For 16 crystals of space group Fm-3m that contain boron, the following table gives the formation energy, maximum atomic spin moment and lattice parameter a as calculated with PBE in VASP 6.6.1.

```
crystal,formation energy (eV/atom),max. spin moment of an atom (μB),a (Å)
Fe3Rh20B6,-0.18,3.31,11.30
V2Fe21B6,-0.25,2.52,10.56
Ni21Ge2B6,-0.28,0.11,10.46
Mn15Cr8B6,-0.16,2.50,10.54
Co21B6Sb2,-0.18,1.74,10.54
V3Pd20B6,-0.21,1.94,11.55
Mn21Al2B6,-0.21,2.27,10.58
InCo22B6,-0.10,1.97,10.50
Zn3Ni20B6,-0.28,0.00,10.48
Ta2Ni21B6,-0.33,0.00,10.51
V3Ni20B6,-0.31,0.00,10.45
Cr2Co21B6,-0.17,1.68,10.37
Co21Ni2B6,-0.13,1.62,10.41
Mn21B6As2,-0.18,2.40,10.55
Ga2Ni21B6,-0.30,0.00,10.46
V2Fe12Ni9B6,-0.21,1.71,10.48
```

A larger lattice parameter a mostly goes with a larger maximum atomic spin moment here, although the trend is not strict. Zn3Ni20B6 goes against this: its lattice parameter a is larger than that of Cr2Co21B6 (10.48 Å against 10.37 Å), yet its maximum atomic spin moment is smaller (0.00 μB against 1.68 μB).